Using Quantum ESPRESSO with PBEsol, we computed the band gap and surface energy for a set of 10 films with (11-20) faces that contain arsenic, listed in the table that follows.

| crystal | crystal structure | film | band gap (eV) | surface energy (J/m²) |
|---|---|---|---|---|
| MoAs(11-20) | P6_3/mmc | 5.0 Å | 0.000 | 1.76 |
| GaIn2AsN2(11-20) | P3m1 | 5.4 Å | 0.171 | 0.59 |
| Ga3AsP2(11-20) | P3m1 | 5.8 Å | 0.255 | 0.84 |
| Al2Ga2SbAs3(11-20) | R3m | 10.2 Å | 0.477 | 0.66 |
| AlBSbAs(11-20) | P3m1 | 3.8 Å | 0.719 | 0.23 |
| CaZn2SbAs(11-20) | P3m1 | 8.5 Å | 0.742 | 0.59 |
| GaIn4SbAs4(11-20) | R3m | 8.6 Å | 0.828 | 0.53 |
| Cd4As2S(11-20) | P3m1 | 6.7 Å | 1.043 | 0.26 |
| Al2Ga3Sb2As3(11-20) | R3m | 4.1 Å | 1.474 | 0.51 |
| In2AsP(11-20) | P3m1 | 4.2 Å | 1.824 | 0.47 |

On the whole, the surface energy and the band gap run against each other: where the surface energy is higher, the band gap tends to be smaller. Not every crystal fits, though. Al2Ga3Sb2As3(11-20) has a surface energy of 0.51 J/m² against 0.23 J/m² for AlBSbAs(11-20), but its band gap, at 1.474 eV, is larger than the 0.719 eV of AlBSbAs(11-20).